**Crystals that contain nickel: net spin moments per atom**

Listed here are 16 crystals that contain nickel with their net spin moments per atom. The values come from calculations with r2SCAN, run in VASP. Relaxed structures served as input, obtained beforehand with PBE+U. The mean atomic mass is not a calculated result. It follows from the chemical formula.

| crystal | net moment per atom (μB) | mean atomic mass (u) |
|---|---|---|
| LiAlNi3O5 (C2/m) | 0.00 | 29.0 |
| LiNiCu2F7 (C2/c) | 0.00 | 29.6 |
| Ni3CuO2F6 (P2_1/c) | 0.75 | 32.1 |
| LiNiRhO4 (Imma) | 0.28 | 33.2 |
| Rb2V4Ni2O13 (C2/m) | 0.19 | 33.3 |
| VZnNiO4 (Cmcm) | 0.00 | 34.1 |
| Rb2TiNi3F12 (R-3m) | 0.11 | 34.6 |
| NiCuAs2O7 (P2_1) | 0.09 | 34.9 |
| Ni6CuO8 (Fm-3m) | 0.07 | 36.2 |
| RbNiF4 (Pmmn) | 0.00 | 36.7 |
| NiAgPO4 (Pnma) | 0.00 | 37.4 |
| Ni2Tc2O7 (I4_1/amd) | 0.00 | 38.5 |
| CsNiSO4 (Pnma) | 0.14 | 41.1 |
| Sr3Ni2O6 (R-3c) | 0.18 | 43.3 |
| NiCuWO4 (Cmcm) | 0.00 | 52.9 |
| Ga2Ni2Bi2O9 (Pbam) | 0.13 | 54.6 |

In this set, the net spin moment per atom does not follow the mean atomic mass in any recognizable way.